The table lists the distance to the site's neighbours and substitution energy of 12 aluminium-doped crystals, calculated with PBEsol in VASP.

| crystal | crystal structure | defect | mean distance to neighbours (Å) | substitution energy (eV) |
|---|---|---|---|---|
| SiGe5N8 | R-3m | Al-doped, cell of 28 atoms | 1.897 | -0.82 |
| Ga4GeO8 | C2/m | Al-doped, cell of 26 atoms | 1.929 | -2.95 |
| CoCuBC | Amm2 | Al-doped, cell of 32 atoms | 2.242 | 0.05 |
| Ti2CuS4 | spinel | Al-doped, cell of 28 atoms | 2.248 | -0.80 |
| In2HgSe4 | I-4 | Al-doped, cell of 35 atoms | 2.424 | -0.75 |
| LaZnPt2 | P6_3/mmc | Al-doped, cell of 24 atoms | 2.577 | -0.71 |
| LaIrSi3 | I4mm | Al-doped, cell of 25 atoms | 2.612 | 0.44 |
| Pd6Si2Ge | P-62m | Al-doped, cell of 27 atoms | 2.617 | -0.26 |
| TaW3Si8 | Cmmm | Al-doped, cell of 36 atoms | 2.651 | 0.36 |
| Zr3TiSi4 | Pm | Al-doped, cell of 32 atoms | 2.712 | 0.95 |
| Zn2AuPtGe2 | R3m | Al-doped, cell of 24 atoms | 2.801 | -0.61 |
| Li5In4 | P-3m1 | Al-doped, cell of 36 atoms | 3.060 | 0.43 |

The distance to the site's neighbours ranges from 1.897 Å for Al-doped SiGe5N8 to 3.060 Å for Al-doped Li5In4. Substitution energy and distance to the site's neighbours are positively correlated in this set: crystals whose substitution energy is higher mostly have a larger distance to the site's neighbours. The trend does not hold for Al-doped LaIrSi3 and Al-doped Zn2AuPtGe2. Although the substitution energy of Al-doped LaIrSi3, 0.44 eV, is higher than that of Al-doped Zn2AuPtGe2, -0.61 eV, the distance to the site's neighbours of Al-doped LaIrSi3 (2.612 Å) is smaller than that of Al-doped Zn2AuPtGe2 (2.801 Å).